# Volume per atom and lattice thermal conductivity at 300 K calculated for crystals that contain arsenic

Using the unnamed code, we computed the volume per atom and lattice thermal conductivity at 300 K of 11 crystals that contain arsenic at the r2SCAN level. The results are listed in the table.

```
crystal        structure  volume per atom (Å³)  lattice thermal conductivity at 300 K (W/(m K))
GaAlAs2            P-4m2                 22.83                                             44.6
Ga6SbAs3P2          P3m1                 22.85                                             23.7
Ga2InAs2P           P3m1                 23.75                                             19.0
ZnSnAsP       I2_12_12_1                 23.90                                             24.0
Ga7Sb3As4            R3m                 25.34                                             19.3
AlGaIn2As4           R3m                 25.58                                             19.2
AlIn3As2P2           R3m                 25.66                                             22.6
Ga4In2Sb3As3        P3m1                 27.72                                             15.4
In5SbAs4            Imm2                 29.76                                             13.4
Ga2In2Sb3As         Pmm2                 30.30                                             11.8
In5Sb4As             R3m                 33.86                                             11.3
```

Values of the volume per atom span the interval between 22.83 Å³, found for GaAlAs2, and 33.86 Å³, found for In5Sb4As. In general, the volume per atom decreases as the lattice thermal conductivity at 300 K increases, so that a higher lattice thermal conductivity at 300 K mostly goes with a smaller volume per atom. This trend is not without exceptions. AlIn3As2P2 has a higher lattice thermal conductivity at 300 K than Ga2InAs2P (22.6 W/(m K) against 19.0 W/(m K)), yet its volume per atom is larger (25.66 Å³ against 23.75 Å³). A mean volume per atom of 28.09 Å³ is found for the 7 crystals that contain indium, and one of 23.73 Å³ for all others.